### Computed elastic constant C13, elastic constant C33 and volume per atom of selected crystals that contain germanium

Listed here are 6 crystals that contain germanium with their elastic constant C13, elastic constant C33 and volume per atom. I obtained every value from r2SCAN+rVV10 calculations run in the unnamed plane-wave code.

```
crystal	C13 (GPa)	C33 (GPa)	volume per atom (Å³)
MgGeO3 (R-3)	90.5	318	9.63
MgZnGe2O6 (R3)	97.9	300	9.71
GeSn2Se2S (P3m1)	27.1	36	24.92
HfZnGe2O5 (P3m1)	16.9	30	14.76
SiGeS4 (P-4m2)	11.7	29	21.52
ScInGe2S5 (P3m1)	18.9	24	21.96
```

I see a general tendency for the volume per atom to decrease as the elastic constant C33 increases. GeSn2Se2S goes against this. Its elastic constant C33 is higher than that of SiGeS4 (36 GPa against 29 GPa), yet its volume per atom is larger (24.92 Å³ against 21.52 Å³). Mean volume per atom: 22.80 Å³ for the 3 crystals that contain sulfur, 11.37 Å³ for the rest.